### Fermi velocity and density of states near the Fermi level computed for a set of crystals of space group P4mm

Computed values of the Fermi velocity and density of states near the Fermi level are given for 6 crystals of space group P4mm. We used WC within PySCF 2.15.1. The crystal structures were relaxed beforehand with r2SCAN. The mean atomic mass column requires no calculation. The formula alone determines it.

| crystal | mean Fermi velocity (×10⁵ m/s) | mean atomic mass (u) | DOS within 0.2 eV of the Fermi level (states/eV per atom) |
|---|---|---|---|
| ZnPbS2 | 4.79 | 84.2 | 0.2 |
| ZnPbSe2 | 5.77 | 107.6 | 0.2 |
| CuPtMo2 | 2.76 | 112.6 | 0.7 |
| CuRuMo2 | 2.62 | 89.1 | 1.0 |
| CuRhMo2 | 2.37 | 89.6 | 1.2 |
| CuIrMo2 | 2.23 | 111.9 | 1.2 |

In most cases, the crystals with a higher Fermi velocity have a lower density of states near the Fermi level. Among these crystals, the Fermi velocity is highest for ZnPbSe2 (5.77 ×10⁵ m/s). It is lowest for CuIrMo2 (2.23 ×10⁵ m/s).